Crystals that contain carbon: calculated band gap and effective hole mass

Using GPAW at the PW91 level, we have calculated the band gap and effective hole mass of 9 crystals that contain carbon. The results are collected in the table below. Prior to these calculations, all structures were relaxed using PBE. Unlike the other columns, the mean atomic mass is determined by the formula and not by calculation.

```
crystal           band gap (eV)  hole mass (mₑ)  mean atomic mass (u)
Si5SnC6 (P3m1)            0.805           0.619                 27.60
Si7SnC8 (P3m1)            0.915           0.622                 25.71
Si2GeSn3C6 (Cm)           1.067           0.363                 46.42
CdCO3 (R-3c)              2.574           1.796                 34.48
ZnCO3 (R-3c)              3.557           1.744                 25.08
CaCN2 (R-3m)              3.606           0.882                 20.03
Na2LiC3N3O3 (Cm)          4.590           2.564                 14.91
MgCO3 (R-3c)              4.976           3.643                 16.86
CaCO3 (R-3c)              5.029           2.720                 20.02
```

Across the table, the effective hole mass spans from 0.363 mₑ in Si2GeSn3C6 up to 3.643 mₑ in MgCO3. A larger band gap is, for the most part, accompanied by a larger effective hole mass.

CaCN2 and CdCO3 run counter to this tendency. The band gap of CaCN2 (3.606 eV) exceeds that of CdCO3 (2.574 eV), whereas the effective hole mass of CaCN2 (0.882 mₑ) is smaller than that of CdCO3 (1.796 mₑ). Among the 5 crystals that contain oxygen, the mean effective hole mass is 2.493 mₑ. The remaining crystals have a mean of 0.621 mₑ.